**Crystals of space group I4_1/a and their minimum direct gap, formation energy, density and mean nearest-neighbour distance**

The following table gives the minimum direct gap, formation energy, density and mean nearest-neighbour distance of 8 crystals of space group I4_1/a, as calculated with r2SCAN in VASP.

\begin{tabular}{lrrrr}
\hline
crystal & minimum direct gap (eV) & formation energy (eV/atom) & density (g/cm³) & mean nearest-neighbour distance (Å) \\
\hline
BaWO4 & 5.166 & -2.8780 & 6.3 & 1.9518 \\
SrMoO4 & 4.123 & -2.8128 & 4.7 & 1.9120 \\
LuVO4 & 2.904 & -3.2630 & 7.1 & 1.8248 \\
Li4HN & 2.772 & -0.4963 & 1.2 & 1.9336 \\
SrMoS4 & 1.089 & -1.1315 & 3.3 & 2.3417 \\
KTcS4 & 0.820 & -0.5923 & 2.5 & 2.3223 \\
NbO2 & 0.801 & -2.8514 & 5.9 & 1.9518 \\
SrMoSe4 & 0.615 & -0.9252 & 4.6 & 2.4681 \\
\hline
\end{tabular}

The formation energy ranged from -3.2630 eV/atom for LuVO4 to -0.4963 eV/atom for Li4HN. In most cases, a higher density was accompanied by a lower formation energy. A comparison of SrMoSe4 and SrMoS4 gave a contrary result: SrMoSe4 had a higher density (4.6 g/cm³, against 3.3 g/cm³ for SrMoS4), but its formation energy was higher (-0.9252 eV/atom, against -1.1315 eV/atom).